The table lists volume per atom and Fermi velocity for 9 crystals of two elements, calculated with r2SCAN-L in VASP 6.6.1. The mean atomic mass follows directly from the formula of each crystal and is not a result of the calculations.

<table>
<tr><th>crystal</th><th>structure</th><th>volume per atom (Å³)</th><th>mean Fermi velocity (×10⁵ m/s)</th><th>mean atomic mass (u)</th></tr>
<tr><td>Ni3Ge</td><td>Cu3Au type</td><td>11.2</td><td>1.432</td><td>62</td></tr>
<tr><td>CdO</td><td>rock salt</td><td>13.3</td><td>1.995</td><td>64</td></tr>
<tr><td>GaCo</td><td>CsCl type</td><td>11.6</td><td>2.557</td><td>64</td></tr>
<tr><td>NbRh3</td><td>Cu3Au type</td><td>14.7</td><td>5.032</td><td>100</td></tr>
<tr><td>AgRu</td><td>CsCl type</td><td>15.6</td><td>3.318</td><td>104</td></tr>
<tr><td>AuSi</td><td>NiAs type</td><td>18.4</td><td>8.696</td><td>113</td></tr>
<tr><td>PdTe</td><td>zinc blende</td><td>27.4</td><td>6.909</td><td>117</td></tr>
<tr><td>TiPt</td><td>Pmma</td><td>15.6</td><td>3.368</td><td>121</td></tr>
<tr><td>PtRu</td><td>CsCl type</td><td>15.1</td><td>3.948</td><td>148</td></tr>
</table>

Where the Fermi velocity is higher, the volume per atom is mostly larger as well. An exception is NbRh3: its Fermi velocity is higher than that of AgRu (5.032 ×10⁵ m/s against 3.318 ×10⁵ m/s), but its volume per atom is smaller (14.7 Å³ against 15.6 Å³). The largest volume per atom in the table belongs to PdTe (27.4 Å³), the smallest volume per atom to Ni3Ge (11.2 Å³).